### Table of substitution energy and change in volume per atom for point defects in crystals that contain zinc

The table below gives calculated substitution energy and change in volume per atom for 9 point defects in crystals that contain zinc, obtained with MACE-MPA-0 as implemented in MACE 0.3.16.

```
crystal    crystal structure                                                                defect  substitution energy (eV)  change in volume (%)
HfZn2            cubic Laves                                             V-doped, cell of 24 atoms                      0.57                  -1.5
ZnHg2Te3                  Cm                                            Bi-doped, cell of 24 atoms                      1.04                   0.4
ZnGeN2                Pna2_1                                            Cu-doped, cell of 32 atoms                      1.83                  -0.3
Zn2C                  rutile                                            Li-doped, cell of 24 atoms                     -0.90                  -0.2
Zn4SiSnO8              F-43m                                             N-doped, cell of 56 atoms                      4.02                  -0.3
ZnHgSe2                 P3m1                                            Sb-doped, cell of 32 atoms                      1.38                   1.1
ZnS                   P6_3mc  Ga-doped, +1.6% biaxial strain in the (0001) plane, cell of 32 atoms                      0.47                  -0.2
ZnTe             zinc blende                                            Sc-doped, cell of 32 atoms                     -0.70                   0.7
Mg2ZnCdO4             P4/mmm                                            Cl-doped, cell of 32 atoms                      3.60                   5.0
```

The values of change in volume per atom span from -1.5 % (V-doped HfZn2) up to 5.0 % (Cl-doped Mg2ZnCdO4). Sorting by change in volume per atom does not bring the values of substitution energy into any recognisable order.

The pure elements serve as the source and sink of exchanged atoms, and all defects are neutral.